The table lists the formation energy and minimum direct gap of 11 crystals of four elements, calculated with PBE in GPAW 26.7.0. The mean atomic mass is not a result of the calculations. It follows directly from the chemical formula.

```
crystal	mean atomic mass (u)	formation energy (eV/atom)	minimum direct gap (eV)
Cs2Pb2I3Br3 (Pmm2)	130.06	-1.2656	1.62
CsTlICl (P4mm)	124.91	-1.3797	2.73
Na2YAuI6 (Fm-3m)	109.33	-0.9855	1.69
Cd3HgSe2S2 (Pm)	94.99	-0.5307	0.28
Ga4Te2SeS (Pm)	80.64	-0.3956	1.19
ZnAg2SnO4 (C2/m)	57.98	-1.0127	0.56
Ca4LiGaAs4 (Cm)	53.67	-0.9946	0.25
ZrHf2SiO8 (I-4m2)	50.36	-3.1080	4.19
Ca2NbAlS6 (R3)	39.24	-1.3769	1.35
KScZr2O6 (P4/mmm)	36.25	-2.8724	1.99
LiCuB2C2 (P-3m1)	19.35	-0.0701	1.10
```

On the whole, the minimum direct gap and the formation energy move in opposite directions: where the minimum direct gap is larger, the formation energy is mostly lower. An exception can be seen in Ga4Te2SeS and Ca4LiGaAs4. With a minimum direct gap of 1.19 eV against 0.25 eV, Ga4Te2SeS has the larger minimum direct gap, and still its formation energy is higher: -0.3956 eV/atom against -0.9946 eV/atom for Ca4LiGaAs4. Of the crystals in the table, LiCuB2C2 has the highest formation energy (-0.0701 eV/atom) and ZrHf2SiO8 has the lowest formation energy (-3.1080 eV/atom). The 3 crystals that contain oxygen have a mean formation energy of -2.3310 eV/atom. For the others, the mean is -0.8748 eV/atom.